The table below lists the minimum direct gap and ionisation energy of 10 films that contain scandium, all calculated with HSE06 in the unnamed code.

```
crystal           crystal structure    film  minimum direct gap (eV)  ionisation energy (eV)
ScTaO4(110)                    P2/c   3.7 Å                      5.4                    7.93
ScHfTaO6(100)                P4_2nm   9.6 Å                      5.3                    8.85
ScZrTaO6(100)                P4_2nm   9.6 Å                      5.2                    8.78
Sc6TeO12(11-20)                 R-3   9.2 Å                      4.7                    6.21
ScVO4(001)                   I4_1/a  13.2 Å                      4.1                    8.92
CuScO2(11-20)                  R-3m   4.8 Å                      3.4                    4.86
Sr2ScBiO6(11-20)                R-3  11.6 Å                      2.9                    6.89
Sc2TeS2(010)                   Immm  12.6 Å                      2.1                    5.82
ScInS2(11-20)              P6_3/mmc   9.2 Å                      1.9                    4.47
ScInSe2(11-20)                  R3m   5.7 Å                      1.7                    5.09
```

Crystals with a larger minimum direct gap tend to have a higher ionisation energy as well, although the trend is not without exceptions. ScTaO4(110) and ScVO4(001) show that the rule can fail. The minimum direct gap is larger for ScTaO4(110) (5.4 eV) than for ScVO4(001) (4.1 eV), whereas the ionisation energy is lower for ScTaO4(110) (7.93 eV) than for ScVO4(001) (8.92 eV). A further exception is found for CuScO2(11-20) and Sc2TeS2(010). The minimum direct gap of CuScO2(11-20) is larger (3.4 eV against 2.1 eV), yet its ionisation energy is lower (4.86 eV against 5.82 eV). Of the crystals listed, ScVO4(001) has the highest ionisation energy, 8.92 eV, and ScInS2(11-20) the lowest, 4.47 eV.